For 10 films with (010) faces I ran r2SCAN calculations in VASP 6.6.1. The table shows the resulting band gap, ionisation energy and electron affinity. The crystal structures come from a prior PBEsol relaxation.

| crystal | crystal structure | film | band gap (eV) | ionisation energy (eV) | electron affinity (eV) |
|---|---|---|---|---|---|
| AlGaIn3P5(010) | Imm2 | 6.0 Å | 0.5 | 5.4 | 4.87 |
| GaIn2As3(010) | Cc | 6.3 Å | 0.5 | 5.2 | 4.65 |
| ZnGeN2(010) | P2_1/c | 12.7 Å | 1.8 | 6.0 | 4.24 |
| MgCd3Ge4N8(010) | – | 14 Å, Mg at the surface | 1.5 | 5.7 | 4.23 |
| GeSnN2(010) | Ima2 | 3.8 Å | 1.1 | 5.2 | 4.03 |
| Pb4Te2SeS(010) | C2/m | 4.4 Å | 1.6 | 4.9 | 3.28 |
| LiC(010) | Immm | 9.6 Å | 3.3 | 6.4 | 3.14 |
| Li2PdO2(010) | Immm | 7.6 Å | 1.4 | 4.2 | 2.80 |
| InBr(010) | Cmcm | 6.0 Å | 2.7 | 5.2 | 2.46 |
| NaLiAl2O4(010) | C2/m | 7.1 Å | 3.8 | 5.5 | 1.73 |

I see a tendency for a larger electron affinity to come with a smaller band gap, with a few entries that don't follow it. I'd point to ZnGeN2(010) and Li2PdO2(010) as one exception. The electron affinity is 4.24 eV for ZnGeN2(010) and 2.80 eV for Li2PdO2(010), while the band gap is 1.8 eV for ZnGeN2(010) and 1.4 eV for Li2PdO2(010), so the band gap of ZnGeN2(010) is larger despite its larger electron affinity.